## Calculated defect formation energy and maximum shift of a host atom for copper interstitials

The defect formation energy and maximum shift of a host atom shown here for 16 copper interstitials come from PBEsol calculations run in VASP.

```
crystal    crystal structure                             defect  defect formation energy (eV)  max. shift of a host atom (Å)
ZnSiO3                  C2/m  Cu interstitial, cell of 31 atoms                           3.6                           0.37
LuNiP           half-Heusler  Cu interstitial, cell of 25 atoms                           1.8                           0.11
WO3                  P-42_1m  Cu interstitial, cell of 33 atoms                           1.4                           0.19
Al3P2N                  C222  Cu interstitial, cell of 25 atoms                           0.6                           0.09
Mg2Si           antifluorite  Cu interstitial, cell of 25 atoms                           0.7                           0.03
ZrHfO4                 P-4m2  Cu interstitial, cell of 25 atoms                           5.7                           0.21
MgSe                wurtzite  Cu interstitial, cell of 37 atoms                           2.3                           0.18
InAlN2                 I-42d  Cu interstitial, cell of 33 atoms                           3.8                           0.24
Cu                       fcc  Cu interstitial, cell of 28 atoms                           5.0                           0.34
AlCuCl4                P-42c  Cu interstitial, cell of 25 atoms                           2.7                           0.75
NiPtF6                   R-3  Cu interstitial, cell of 33 atoms                           1.8                           0.15
Si                   diamond  Cu interstitial, cell of 33 atoms                           1.3                           0.07
AlGa2As2P               P3m1  Cu interstitial, cell of 25 atoms                           1.7                           0.04
NaCl               rock salt  Cu interstitial, cell of 33 atoms                           4.1                           0.33
SiGe5N8                   Pm  Cu interstitial, cell of 29 atoms                           3.3                           0.48
Ge5SnN8                   Pm  Cu interstitial, cell of 29 atoms                           2.1                           0.56
```

As a rule, a higher defect formation energy goes with a larger maximum shift of a host atom in this table, though not in every case. The Cu interstitial in ZrHfO4 and the Cu interstitial in AlCuCl4 go against this tendency. The defect formation energy of the Cu interstitial in ZrHfO4 is higher (5.7 eV against 2.7 eV), but its maximum shift of a host atom is smaller (0.21 Å against 0.75 Å). Of all entries, the Cu interstitial in AlCuCl4 has the largest maximum shift of a host atom, at 0.75 Å, and the Cu interstitial in Mg2Si the smallest, at 0.03 Å. Here the defects carry no charge, and atoms are exchanged with the pure elements in computing their energies.